Each row of the table is one of 10 crystals of four elements. The columns hold shear modulus, Debye temperature and density. These were obtained from calculations with PET-OMat-S in UPET 0.3.1.

| crystal | structure | shear modulus (GPa) | elastic Debye temperature (K) | density (g/cm³) |
|---|---|---|---|---|
| Al2CuPSe2 | I-4m2 | 33.39 | 348 | 3.91 |
| AlBAsN | Pmm2 | 49.44 | 492 | 4.21 |
| Sc2Al2InN5 | R3m | 121.87 | 732 | 5.16 |
| AlGaInN3 | P2_1 | 91.94 | 577 | 5.58 |
| Zr3HfC2N2 | Pmm2 | 155.64 | 612 | 8.37 |
| Zr2NbWC4 | C2/m | 173.90 | 640 | 8.89 |
| Al3PtRhRu | P4mm | 92.48 | 430 | 9.59 |
| CuAgPdSn | P2_1 | 28.47 | 223 | 9.85 |
| MnFe2Co5Pt2 | P4mm | 78.01 | 376 | 11.53 |
| AlRhRuW | P4mm | 120.53 | 432 | 12.07 |

For Sc2Al2InN5, the Debye temperature is 732 K. No other crystal in the table reaches this value. At the other end, CuAgPdSn has the lowest Debye temperature, 223 K. As a rule, the shear modulus is higher in crystals whose Debye temperature is higher. AlBAsN and Al3PtRhRu are an example of an exception. Although the Debye temperature of AlBAsN is higher, at 492 K against 430 K, its shear modulus is lower, at 49.44 GPa against 92.48 GPa. The 4 crystals that contain nitrogen have a mean Debye temperature of 603 K. The other crystals have a mean Debye temperature of 408 K. Calculations of this kind do not establish that a crystal can be made. Some of the crystals here exist only on paper.